**Fermi velocity and density of states near the Fermi level of crystals of three elements**

We calculate the Fermi velocity and density of states near the Fermi level of 15 crystals of three elements with r2SCAN, running VASP, and collect the results in this table. Before these calculations, we relax all crystal structures with PBE+D3(BJ). The mean atomic mass column needs only the formula of each crystal, not a calculation.

<table>
<tr><th>crystal</th><th>structure</th><th>mean Fermi velocity (×10⁵ m/s)</th><th>mean atomic mass (u)</th><th>DOS within 0.2 eV of the Fermi level (states/eV per atom)</th></tr>
<tr><td>VTeSe</td><td>R3m</td><td>2.09</td><td>85.8</td><td>0.183</td></tr>
<tr><td>SnSeS</td><td>R3m</td><td>5.19</td><td>76.6</td><td>0.278</td></tr>
<tr><td>NbSbCl</td><td>R3m</td><td>4.67</td><td>83.4</td><td>0.473</td></tr>
<tr><td>PtTeSe</td><td>P3m1</td><td>5.44</td><td>133.9</td><td>0.295</td></tr>
<tr><td>InAuO2</td><td>P4mm</td><td>2.25</td><td>85.9</td><td>0.537</td></tr>
<tr><td>ZnSnN2</td><td>P-6m2</td><td>2.79</td><td>53.0</td><td>0.235</td></tr>
<tr><td>HgBiO2</td><td>P4mm</td><td>1.65</td><td>110.4</td><td>0.988</td></tr>
<tr><td>ReTeSe</td><td>R3m</td><td>3.24</td><td>130.9</td><td>0.755</td></tr>
<tr><td>ReTeS</td><td>R3m</td><td>3.31</td><td>115.3</td><td>0.724</td></tr>
<tr><td>AlPN2</td><td>P-6m2</td><td>5.14</td><td>21.5</td><td>0.367</td></tr>
<tr><td>TiSeS</td><td>P3m1</td><td>3.57</td><td>53.0</td><td>0.177</td></tr>
<tr><td>HfTeS</td><td>P3m1</td><td>3.53</td><td>112.7</td><td>0.155</td></tr>
<tr><td>ZrTeSe</td><td>P3m1</td><td>4.06</td><td>99.3</td><td>0.187</td></tr>
<tr><td>NbBiI</td><td>P3m1</td><td>2.89</td><td>142.9</td><td>1.019</td></tr>
<tr><td>ZnSiN2</td><td>P-6m2</td><td>5.13</td><td>30.4</td><td>0.255</td></tr>
</table>

At 5.44 ×10⁵ m/s, the Fermi velocity of PtTeSe is the highest in the table. HgBiO2 sits at the other end with 1.65 ×10⁵ m/s. Knowing the mean atomic mass of a crystal here tells little about its Fermi velocity.